**Results for crystals that contain nitrogen: effective hole mass, minimum direct gap and effective electron mass**

Using VASP at the revTPSS level, we calculated the effective hole mass, minimum direct gap and effective electron mass of 11 crystals that contain nitrogen. The results are tabulated below. Structural relaxation was carried out separately, using r2SCAN, before the properties were calculated. The mean atomic mass in the table is not a calculated result but follows directly from the chemical formula. Some of the crystals considered here exist only on paper, and the calculations do not show which of them can be made.

\begin{tabular}{lrrrrr}
\hline
crystal & structure & hole mass (mₑ) & minimum direct gap (eV) & electron mass (mₑ) & mean atomic mass (u) \\
\hline
Na3BN2 & P2\_1/c & 3.17 & 1.972 & 0.4 & 18 \\
Si2PN3 & P2\_1 & 0.77 & 2.448 & 0.5 & 22 \\
Zr3Si3N8 & R3 & 1.82 & 2.492 & 1.0 & 34 \\
Sc3AlInN5 & Imm2 & 0.46 & 1.071 & 0.3 & 35 \\
Ge2PN3 & P2\_1 & 0.55 & 1.570 & 0.5 & 36 \\
Sc2Ga2InN5 & R3m & 0.48 & 1.350 & 0.3 & 41 \\
Sc2AlIn2N5 & R-3m & 0.63 & 1.846 & 0.4 & 42 \\
Y3GeN3O2 & Fmm2 & 0.94 & 2.475 & 0.7 & 46 \\
Si3As3N & P6\_3/m & 0.34 & 1.324 & 0.3 & 46 \\
TaNb3N4 & Cm & 0.17 & 0.684 & 0.5 & 64 \\
LaHfNO2 & Pmma & 0.58 & 1.259 & 0.5 & 73 \\
\hline
\end{tabular}

As a rule, though not in every case, the effective hole mass is larger where the minimum direct gap is larger. Compare Sc2Ga2InN5 with LaHfNO2: the former has the larger minimum direct gap, at 1.350 eV against 1.259 eV, but its effective hole mass of 0.48 mₑ is smaller than the 0.58 mₑ of LaHfNO2. The mean minimum direct gap is 2.088 eV among the 3 crystals that contain silicon and 1.528 eV among the rest. Of the crystals listed, Zr3Si3N8 has the largest minimum direct gap (2.492 eV) and TaNb3N4 the smallest (0.684 eV).